### Crystals of space group Pm: computed density, formation energy and volume per atom

For 12 crystals of space group Pm, density, formation energy and volume per atom were calculated with PET-MAD-S 1.6 in UPET 0.3.1. The table sums up what came out.

| crystal | density (g/cm³) | formation energy (eV/atom) | volume per atom (Å³) |
|---|---|---|---|
| Sc6Al3InN10 | 4.78 | -1.70 | 10.51 |
| GaAl3N4 | 4.03 | -1.41 | 10.66 |
| Hf2SiGe3N8 | 6.33 | -0.78 | 13.41 |
| GaIn2N3 | 6.70 | -0.25 | 14.10 |
| TaNbAsP | 9.47 | -0.89 | 16.65 |
| NaLaZnCd3P4 | 5.12 | -0.65 | 22.34 |
| Al6As5P | 3.49 | -0.63 | 22.51 |
| In3Ag3BiSb | 8.43 | 0.04 | 24.58 |
| AlIn2As2P | 4.73 | -0.44 | 25.61 |
| Al2In2SbAsP2 | 4.36 | -0.39 | 25.84 |
| Al3GaSb4 | 4.50 | -0.25 | 29.39 |
| In4BiSbP2 | 5.75 | -0.20 | 30.73 |

Of all the crystals listed, In4BiSbP2 has the largest volume per atom (30.73 Å³) and Sc6Al3InN10 the smallest (10.51 Å³). In most cases a higher formation energy goes along with a larger volume per atom. Compare GaIn2N3 with Al6As5P: GaIn2N3 has the higher formation energy, -0.25 eV/atom against -0.63 eV/atom, and still its volume per atom is smaller, 14.10 Å³ against 22.51 Å³. Crystals that contain nitrogen (4 of them) average 12.17 Å³ in volume per atom, compared with 24.71 Å³ for the remainder.